Data on degrees of spin polarisation near the Fermi level for crystals that contain arsenic

Calculations with PW91 in SIESTA gave the degrees of spin polarisation near the Fermi level shown here for 8 crystals that contain arsenic. The calculations used structures previously relaxed with PBEsol. The mean atomic mass is not a calculated result. It follows from the chemical formula.

| crystal | structure | mean atomic mass (u) | degree of spin polarisation (%) |
|---|---|---|---|
| Zn3CrAs2Cl2 | Cmm2 | 58.6 | 96.09 |
| Mn2Cu2SbAs | P4mm | 72.3 | 42.09 |
| BaCoNiAs2 | I-4m2 | 81.0 | 17.43 |
| BaCo2As2 | I4/mmm | 81.0 | 22.71 |
| Mn2Cu2PbAs | P4mm | 86.5 | 28.74 |
| Mn2Cu2BiAs | P4mm | 86.8 | 34.98 |
| BaCoPdAs2 | I-4m2 | 90.5 | 3.14 |
| BaCoPtAs2 | I-4m2 | 108.2 | 9.07 |

The highest degree of spin polarisation near the Fermi level in the table belongs to Zn3CrAs2Cl2 (96.09 %), the lowest degree of spin polarisation near the Fermi level to BaCoPdAs2 (3.14 %). A higher mean atomic mass mostly goes with a lower degree of spin polarisation near the Fermi level in this set.

An exception is Mn2Cu2BiAs: its mean atomic mass is higher than that of BaCoNiAs2 (86.8 u against 81.0 u), but its degree of spin polarisation near the Fermi level is higher (34.98 % against 17.43 %). The 4 crystals that contain barium have a mean degree of spin polarisation near the Fermi level of 13.09 %, the remaining ones a mean of 50.48 %.